For 14 crystals that contain yttrium, we calculate the maximum zone-centre phonon frequency without LO shift and longitudinal speed of sound with PBEsol, running the calculations in the unnamed code, and collect the results in the table below.

| crystal | max. phonon at Γ, no LO shift (cm⁻¹) | longitudinal speed of sound (km/s) |
|---|---|---|
| Y2Se3 (Immm) | 205 | 4.00 |
| YCu (CsCl type) | 146 | 4.53 |
| KYF4 (R-3m) | 448 | 5.06 |
| YMgGe (P6_3/mmc) | 309 | 5.17 |
| Y2Sc2O (P4/mmm) | 428 | 5.49 |
| YIn4N5 (C2/m) | 560 | 6.16 |
| Y3NbO7 (Pnma) | 886 | 6.62 |
| Y2ScInN4 (Cm) | 586 | 7.09 |
| YAlN2 (C2/m) | 711 | 7.38 |
| YSc2InN4 (I4/mmm) | 540 | 7.75 |
| YAlSi2O7 (C2) | 971 | 8.06 |
| YAlO3 (cubic perovskite) | 789 | 8.65 |
| YSc4GaN6 (Cmmm) | 601 | 8.73 |
| YSc4N5 (Immm) | 632 | 9.21 |

Between YCu, at 146 cm⁻¹, and YAlSi2O7, at 971 cm⁻¹, lie the maximum zone-centre phonon frequencies without LO shift of all the other crystals. Crystals with a higher longitudinal speed of sound mostly have a higher maximum zone-centre phonon frequency without LO shift as well. Compare YSc4GaN6 with Y3NbO7. The longitudinal speed of sound is higher for YSc4GaN6, 8.73 km/s against 6.62 km/s, and still the maximum zone-centre phonon frequency without LO shift of YSc4GaN6 is lower: 601 cm⁻¹ against 886 cm⁻¹. On average, the maximum zone-centre phonon frequency without LO shift comes to 824 cm⁻¹ for the 3 crystals that contain aluminium and to 486 cm⁻¹ for the rest.